**Survey of band gap and Poisson's ratio in crystals of three elements**

This table collects the band gap and Poisson's ratio of 16 crystals of three elements. The values come from PBE calculations carried out in Quantum ESPRESSO.

```
crystal      structure  band gap (eV)  Poisson's ratio
Li4H3Cl          Pm-3m           4.05             0.17
SrGa2P2       P6_3/mmc           0.27             0.20
Si10GeSn            Cm           0.47             0.21
AlGa4P5            I-4           1.67             0.24
TiSiO4            Cmmm           1.11             0.25
ScIn3N4          Pm-3m           0.00             0.25
Al3As2P          I-4m2           1.49             0.26
TiGeO4            Cmmm           1.23             0.26
MgGeO3             R32           2.76             0.26
In3SbP2          I-4m2           0.00             0.29
K2SiF6           Fm-3m           7.21             0.29
Al2NiRu        Heusler           0.00             0.30
ScInO3             R3c           2.71             0.31
MgSiO3            C2/m           4.43             0.33
MnPtSb    half-Heusler           0.00             0.38
Ag2SiF6          Fm-3m           2.40             0.40
```

The band gap and the Poisson's ratio show no evident connection here. The Poisson's ratio ranges from 0.17 for Li4H3Cl to 0.40 for Ag2SiF6.